Table of distance to the site's neighbours and maximum gap near the Fermi level for point defects in crystals that contain lead

Below are 15 point defects in crystals that contain lead. For each one, GPAW 26.7.0 calculations at the PBEsol level give the distance to the site's neighbours and maximum gap near the Fermi level shown.

\begin{tabular}{lrrrr}
\hline
crystal & crystal structure & defect & mean distance to neighbours (Å) & max. gap near the Fermi level (eV) \\
\hline
Pb2SeS & P4/mmm & 25\% I & 3.182 & 0.29 \\
CaPbS2 & R-3m & Bi-doped, cell of 28 atoms & 2.837 & 1.20 \\
PbSb2Te4 & – & In-doped, sheet, cell of 28 atoms & 3.093 & 0.29 \\
Pb3SeS2 & P-3m1 & Al-doped, cell of 36 atoms & 2.577 & 0.36 \\
Si4PbC5 & I-4 & 20\% N & 1.942 & 2.14 \\
TlPbI3 & Cmcm & 5.56\% Se & 2.953 & 1.72 \\
Pb2TeS & R-3m & Se-doped, cell of 28 atoms & 3.051 & 0.34 \\
PbTe & rock salt & Sb-doped, cell of 32 atoms & 3.135 & 0.39 \\
PbF2 & Immm & Cu-doped, +1.6\% biaxial strain in the (110) plane, cell of 24 atoms & 2.458 & 2.93 \\
SiPbC2 & P-4m2 & Sb-doped, cell of 32 atoms & 2.137 & 0.97 \\
Si3PbC4 & P3m1 & Al-doped, cell of 32 atoms & 2.007 & 0.67 \\
BaZr2PbO6 & Pmm2 & 8.33\% F & 2.225 & 3.51 \\
ZrGePb2O6 & I4mm & 8.33\% N & 2.066 & 1.57 \\
SiPbS3 & R3c & 12.5\% Bi & 2.571 & 1.40 \\
Li2HfPbSe4 & Pmm2 & Sb-doped, cell of 32 atoms & 2.720 & 0.46 \\
\hline
\end{tabular}

You can see a tendency for the maximum gap near the Fermi level to be smaller where the distance to the site's neighbours is larger. The tendency breaks for TlPbI3 with 5.56% Se and Al-doped Si3PbC4. With 2.953 Å against 2.007 Å, the distance to the site's neighbours of TlPbI3 with 5.56% Se is larger, yet its maximum gap near the Fermi level (1.72 eV) is larger than that of Al-doped Si3PbC4 (0.67 eV). Pb2SeS with 25% I has the largest distance to the site's neighbours in the table, 3.182 Å, and Si4PbC5 with 20% N has the smallest, 1.942 Å.